## Table of density and band gap for crystals of space group R-3m

In this exercise we look at 14 crystals of space group R-3m. Their density and band gap were calculated with r2SCAN, using the unnamed code, and are listed in the table. The mean atomic mass follows from the chemical formula alone and did not need any calculation.

| crystal | density (g/cm³) | mean atomic mass (u) | band gap (eV) |
|---|---|---|---|
| TiCo | 6.68 | 53 | 0.0 |
| Hg8H | 12.22 | 178 | 0.0 |
| MgCdSe2 | 5.61 | 74 | 1.2 |
| Be3C2 | 2.46 | 10 | 0.5 |
| MgO2 | 3.13 | 19 | 3.2 |
| B6As | 3.60 | 20 | 2.9 |
| Zr | 6.42 | 91 | 0.0 |
| BaCaS2 | 3.60 | 60 | 2.5 |
| SrCaTe2 | 4.54 | 96 | 2.0 |
| Ca2SeO | 3.76 | 44 | 2.1 |
| TlRhO2 | 10.21 | 85 | 0.0 |
| LaCuTe2 | 6.49 | 114 | 1.0 |
| HgH | 11.77 | 101 | 0.0 |
| Pd | 11.88 | 106 | 0.0 |

Grouping the crystals helps here: the 3 that contain calcium have a mean band gap of 2.2 eV, the rest a mean of 0.8 eV. A larger band gap mostly goes with a lower density in this table. Compare Ca2SeO with Be3C2. The band gap of Ca2SeO is larger (2.1 eV against 0.5 eV), while its density is higher (3.76 g/cm³ against 2.46 g/cm³).